# Crystals that contain germanium: elastic constant C12, volume per atom, Poisson's ratio and transverse speed of sound

In the table, 12 crystals that contain germanium are given with their elastic constant C12, volume per atom, Poisson's ratio and transverse speed of sound, which were obtained from r2SCAN calculations in the unnamed plane-wave code.

| crystal | structure | C12 (GPa) | volume per atom (Å³) | Poisson's ratio | transverse speed of sound (km/s) |
|---|---|---|---|---|---|
| GeSe | R3m | 27.9 | 23.7 | 0.2247 | 2.027 |
| Ac2ZnGe | Heusler | 37.8 | 29.6 | 0.3041 | 1.641 |
| ZrMnIrGe | F-43m | 147.8 | 14.9 | 0.3202 | 2.742 |
| Ge7Sn | P-43m | 41.6 | 24.3 | 0.2059 | 2.987 |
| LaNbSiGeO8 | I-4m2 | 58.5 | 12.2 | 0.3301 | 3.738 |
| SiGeO4 | I-4 | -19.0 | 15.3 | 0.1575 | 2.893 |
| ThRu2Ge2 | I4/mmm | 143.5 | 18.2 | 0.2942 | 2.713 |
| PtWGe2 | Heusler | 123.2 | 15.1 | 0.3434 | 2.196 |
| GeSn | zinc blende | 37.5 | 28.8 | 0.2315 | 2.545 |
| GeO2 | I-42d | -7.3 | 16.0 | 0.2247 | 2.289 |
| Ir4SiGe3 | R3 | 185.9 | 14.2 | 0.3702 | 2.103 |
| Ge11Pb | P3m1 | 37.0 | 24.2 | 0.2208 | 2.758 |

When the crystals are compared by elastic constant C12, those with the higher values are mostly found to have a higher Poisson's ratio too. This does not hold for every pair. Ge7Sn has a higher elastic constant C12 than GeSe (41.6 GPa against 27.9 GPa), but a lower Poisson's ratio (0.2059 against 0.2247). Likewise, ZrMnIrGe is found to have a higher elastic constant C12 than PtWGe2 (147.8 GPa and 123.2 GPa, respectively), yet a Poisson's ratio that is lower (0.3202 and 0.3434).